Calculated volumes per atom of crystals of the WC type that contain aluminium

We calculated the volumes per atom of 6 crystals of the WC type that contain aluminium with SevenNet-0 in SevenNet. The table collects the results. The mean atomic mass is not computed but derived from the chemical formula.

```
crystal,volume per atom (Å³),mean atomic mass (u)
HfAl,19.6,103
BeAl,12.7,18
AlSn,25.2,73
ZrAl,20.2,59
AlAg,17.0,67
TiAl,16.7,37
```

Of all entries, AlSn has the largest volume per atom and BeAl the smallest volume per atom, with 25.2 Å³ and 12.7 Å³. The crystals with a larger volume per atom mostly also have a higher mean atomic mass. Against this tendency, AlSn has a larger volume per atom than HfAl (25.2 Å³ and 19.6 Å³) and still a lower mean atomic mass (73 u and 103 u). For TiAl 16.7 Å³, ZrAl 20.2 Å³, HfAl 19.6 Å³, where only one element changes down a group, the volume per atom rises at some steps and falls at others.